**Computed band gap, mean nearest-neighbour distance and electronic permittivity for crystals that contain oxygen**

Calculations with LDA, performed in VASP, provide the band gap, mean nearest-neighbour distance and electronic permittivity of the 6 crystals that contain oxygen shown below.

| crystal | structure | band gap (eV) | mean nearest-neighbour distance (Å) | electronic relative permittivity |
|---|---|---|---|---|
| Hf2TiSiO8 | I-4m2 | 3.777 | 1.769 | 4.515 |
| TiO2 | Pbcn | 2.620 | 1.863 | 7.586 |
| Ta2O5 | I4/mmm | 1.531 | 1.900 | 4.216 |
| HfSnO4 | Cmmm | 2.421 | 2.058 | 4.482 |
| SrZr2PbO6 | Fm-3m | 2.980 | 2.225 | 5.783 |
| K2O | antifluorite | 1.984 | 2.684 | 3.229 |

The largest band gap belongs to Hf2TiSiO8 (3.777 eV), the smallest to Ta2O5 (1.531 eV). Crystals with a higher electronic permittivity generally have a larger band gap as well. Compared with Hf2TiSiO8, TiO2 has a higher electronic permittivity (7.586 versus 4.515) but a smaller band gap (2.620 eV versus 3.777 eV), contrary to the general pattern. Although the electronic permittivity of Hf2TiSiO8 (4.515) is close to that of HfSnO4 (4.482), the two crystals differ markedly in band gap, with 3.777 eV and 2.421 eV.

Calculations with LDA generally underestimate band gaps compared with measurement.